Below are band gaps of 7 crystals that contain nitrogen. None of the values is measured. They were computed in GPAW with LDA. All crystal structures come from an earlier relaxation with HSE06+D3. The mean atomic mass column needs no calculation. The formula alone fixes it.

```
crystal           mean atomic mass (u)  band gap (eV)
AuCN (P6mm)                         74            2.8
CuCN (P6mm)                         30            2.7
AgC2N3 (Cmcm)                       29            2.9
CuAgC4N6 (C2/m)                     25            2.6
CuAgC4N6 (Amm2)                     25            2.5
H3C4S3N (P2_1/c)                    15            0.6
H4C8N (P-1)                          9            1.5
```

The largest band gap belongs to AgC2N3, at 2.9 eV. The smallest belongs to H3C4S3N, at 0.6 eV. The band gap and the mean atomic mass tend to rise together. Crystals with a larger band gap mostly have a higher mean atomic mass.

Not every pair fits. For AgC2N3, the band gap is 2.9 eV, larger than the 2.8 eV of AuCN. Its mean atomic mass of 29 u is lower than the 74 u of AuCN. The 3 crystals that contain silver have a mean band gap of 2.7 eV. The others average 1.9 eV.